Let's start with the table. It holds the work function and density of states near the Fermi level of 9 films with (100) faces, all computed with PBEsol in VASP. One thing to keep in mind is that the structures were relaxed with LDA before these calculations were done.

| crystal | crystal structure | film | work function (eV) | DOS within 0.2 eV of the Fermi level (states/eV per atom) |
|---|---|---|---|---|
| NiAs2(100) | Pnnm | 11.7 Å | 4.78 | 0.3 |
| Ta5VC6(100) | C2/m | 13.2 Å | 3.68 | 0.3 |
| InAu3(100) | Pmmn | 9.4 Å | 4.94 | 0.4 |
| Nb2W3Mo2(100) | C2/m | 14.8 Å | 3.93 | 0.7 |
| CoGe(100) | C2/m | 5.6 Å | 4.52 | 0.8 |
| TiGe2(100) | Fddd | 6.2 Å | 4.08 | 0.9 |
| ZrTiN(100) | Pmn2_1 | 6.3 Å | 3.10 | 1.0 |
| Hf2Ta3(100) | C2/m | 13.8 Å | 3.42 | 1.2 |
| Ni6Pt(100) | C2/m | 14.9 Å | 4.82 | 1.6 |

In this table there is no clear connection between the density of states near the Fermi level and the work function.